We ran PBE calculations in VASP on 11 crystals that contain tantalum and collected their maximum atomic spin moment, formation energy and volume per atom in the table below.

| crystal | structure | max. spin moment of an atom (μB) | formation energy (eV/atom) | volume per atom (Å³) |
|---|---|---|---|---|
| Ta7Co6B8 | P6/m | 0.26 | −0.63 | 10.7 |
| Ca2TaFeO6 | P4/mmm | 3.05 | −2.53 | 12.3 |
| Ta4Co7P6 | Im-3m | 0.64 | −0.54 | 12.3 |
| Ta6Cr3Fe3C2 | Imm2 | 1.38 | −0.32 | 13.3 |
| Ta6V3Ni3C2 | Imm2 | 0.00 | −0.40 | 13.7 |
| ZrTa2Ni3Si6 | Immm | 0.00 | −0.59 | 13.7 |
| TaCrCo | P3m1 | 1.74 | 0.18 | 14.0 |
| Ta3Co2RuSi3 | Pmma | 0.51 | −0.46 | 14.1 |
| Ta4Fe2C | Fd-3m | 1.30 | −0.36 | 14.2 |
| HfTaCr4 | P6_3/mmc | 0.00 | −0.11 | 14.3 |
| Ta3Cr3Ga5 | P6_3/mmc | 2.02 | 0.05 | 16.0 |

As far as this table goes, the maximum atomic spin moment and the formation energy are not related in any obvious way. For the 3 entries that contain iron, the mean maximum atomic spin moment comes to 1.91 μB. For all other entries it is 0.65 μB.

Expect PBE to give volumes slightly above the measured ones, and densities slightly below.